Below are 12 crystals that contain oxygen with their formation energy and volume per atom. Each value was computed in SevenNet 0.13.0 at the SevenNet-l3i5 level.

| crystal | formation energy (eV/atom) | volume per atom (Å³) |
|---|---|---|
| InAuO2 (R-3m) | -0.989 | 15.43 |
| KCuO (I4/mmm) | -1.009 | 20.27 |
| SrRuO3 (C2/m) | -1.733 | 13.37 |
| KGdSeO (R3m) | -2.138 | 22.77 |
| Mg2ZnO3 (P-6m2) | -2.232 | 11.54 |
| TaInO4 (Cmc2_1) | -2.234 | 13.74 |
| HfTiGe2O8 (Cmmm) | -2.414 | 10.71 |
| Ca2ScReO6 (Fm-3m) | -2.554 | 12.84 |
| NaLiTi4O8 (F-43m) | -2.797 | 11.36 |
| ScPO4 (I-4) | -2.835 | 22.07 |
| HfTi2O6 (C222) | -3.099 | 21.73 |
| HfO2 (P4_2/nmc) | -3.501 | 11.25 |

In this set, the formation energy does not follow the volume per atom.